The table lists the mean nearest-neighbour distance and surface energy of 13 films with (100) faces that contain oxygen, calculated with SevenNet-0 in SevenNet.

```
crystal         crystal structure    film  mean nearest-neighbour distance (Å)  surface energy (J/m²)
MgZn4O5(100)                 C2/m   8.7 Å                                2.008                    1.6
SrHfO3(100)                  Pnma   8.7 Å                                2.119                    1.2
TiO(100)                     C2/m  12.3 Å                                2.010                    1.2
MgZn3O4(100)                 Imm2   8.6 Å                                1.967                    1.0
Sr2HfTiO6(100)               I4/m  11.2 Å                                2.061                    1.0
TiNbO4(100)                  Cmmm   9.9 Å                                1.951                    0.9
Sr2ZrTiO6(100)               I4/m  11.4 Å                                2.068                    0.9
SrTiO3(100)                I4/mcm   5.6 Å                                1.975                    0.7
SnSiO4(100)               P-42_1m   8.9 Å                                1.770                    0.7
SiO2(100)                P4_12_12   5.0 Å                                1.637                    0.6
Ga2O3(100)                   C2/m   6.0 Å                                1.886                    0.4
CaSO4(100)                   Cmcm   3.5 Å                                1.641                    0.3
TiGeO4(100)                  Cmmm   6.5 Å                                1.844                    0.3
```

The mean nearest-neighbour distance and the surface energy largely increase together: the higher the surface energy, the larger the mean nearest-neighbour distance in most cases. An exception to this tendency is MgZn4O5(100): its surface energy is higher than that of Sr2ZrTiO6(100) (1.6 J/m² against 0.9 J/m²), yet its mean nearest-neighbour distance is smaller (2.008 Å against 2.068 Å).